## Crystals that contain selenium: effective electron mass, band gap and effective hole mass

The table lists 6 crystals that contain selenium with their effective electron mass, band gap and effective hole mass. Every value comes from my MS2 calculations in GPAW 26.7.0. All structures had been relaxed with rev-vdW-DF2 first, and I used them as they were.

```
crystal	structure	electron mass (mₑ)	band gap (eV)	hole mass (mₑ)
WMoTe2Se2	P3m1	0.54	0.625	1.1
ZnSnSeS	R3m	0.42	0.944	0.4
GeSnSeS	Pm	0.32	0.628	0.3
GeSnTeSe	Pm	0.18	0.311	0.3
Ge4TeSe2S	Pm	0.26	0.605	0.3
Ge5Sn3TeSe7	Pm	0.22	0.606	0.3
```

As far as I can see, band gap and effective electron mass tend to rise together here. I'd point out ZnSnSeS and WMoTe2Se2 as a counterexample. ZnSnSeS has a band gap of 0.944 eV and WMoTe2Se2 one of 0.625 eV, while their effective electron masses are 0.42 mₑ and 0.54 mₑ, so the effective electron mass of ZnSnSeS is smaller.

Split by whether they contain sulfur, the crystals give mean band gaps of 0.726 eV (those 3) and 0.514 eV (the rest). The effective electron mass of WMoTe2Se2 is 0.54 mₑ and that of GeSnSeS is 0.32 mₑ, even though their band gaps are nearly equal (0.625 eV and 0.628 eV). The band gap ranges from 0.311 eV for GeSnTeSe up to 0.944 eV for ZnSnSeS.